**Point defects in crystals that contain carbon: distance to the site's neighbours, maximum atomic spin moment and change in volume per atom**

For 6 point defects in crystals that contain carbon, the table gives the distance to the site's neighbours, maximum atomic spin moment and change in volume per atom as calculated in the unnamed code at the r2SCAN level.

| crystal | crystal structure | defect | mean distance to neighbours (Å) | max. spin moment of an atom (μB) | change in volume (%) |
|---|---|---|---|---|---|
| Sc4C3 | I-43d | Pb-doped, cell of 28 atoms | 2.34 | 0.1 | 2.0 |
| Mg2C | antifluorite | Co-doped, cell of 48 atoms | 2.31 | 2.3 | -0.8 |
| Hf2CN4 | P-3m1 | Bi-doped, cell of 28 atoms | 2.23 | 0.1 | 2.6 |
| SnC | P6_3mc | 25% V, +0.8% biaxial strain in the (0001) plane | 2.07 | 0.9 | -4.9 |
| SiC | zinc blende | 6.25% V | 1.97 | 0.8 | 1.1 |
| KCSN | Pbcm | O-doped, cell of 32 atoms | 1.22 | 0.2 | 0.0 |

Compared pair by pair, the crystal whose change in volume per atom is larger usually has the smaller maximum atomic spin moment. Co-doped Mg2C and SnC with 25% V go against this tendency. Co-doped Mg2C has the larger change in volume per atom (-0.8 % against -4.9 %), yet its maximum atomic spin moment is larger: 2.3 μB against 0.9 μB. The change in volume per atom ranges from -4.9 % for SnC with 25% V to 2.6 % for Bi-doped Hf2CN4.